Calculated surface energy and mean nearest-neighbour distance for 9 films with (110) faces (PBEsol, the unnamed code).

| crystal | crystal structure | film | surface energy (J/m²) | mean nearest-neighbour distance (Å) |
|---|---|---|---|---|
| In2SbAs(110) | I-42d | 8.9 Å | 0.5 | 2.6731 |
| MgSe(110) | rock salt | 5.8 Å | 1.0 | 2.6668 |
| CdSe(110) | rock salt | 8.0 Å | 0.5 | 2.6526 |
| GaAlSb2(110) | I-42d | 8.7 Å | 0.6 | 2.6446 |
| ScPdSb(110) | half-Heusler | 8.9 Å | 1.4 | 2.6438 |
| AlNi(110) | CsCl type | 4.0 Å | 1.9 | 2.4493 |
| TiNiGe(110) | half-Heusler | 7.9 Å | 2.4 | 2.3553 |
| Hf4TiN5(110) | I4/mmm | 8.9 Å | 1.7 | 2.1298 |
| GeN2(110) | Pa-3 | 6.6 Å | 2.5 | 1.5647 |

In crystals whose mean nearest-neighbour distance is larger, the surface energy is mostly lower. The trend fails for MgSe(110) and CdSe(110). Although the mean nearest-neighbour distance of MgSe(110) is larger (2.6668 Å, against 2.6526 Å), its surface energy is higher, at 1.0 J/m² against 0.5 J/m². Range of mean nearest-neighbour distance: from 1.5647 Å for GeN2(110) up to 2.6731 Å for In2SbAs(110). Although CdSe(110) and ScPdSb(110) are close in mean nearest-neighbour distance, at 2.6526 Å and 2.6438 Å, their surface energies of 0.5 J/m² and 1.4 J/m² are well apart.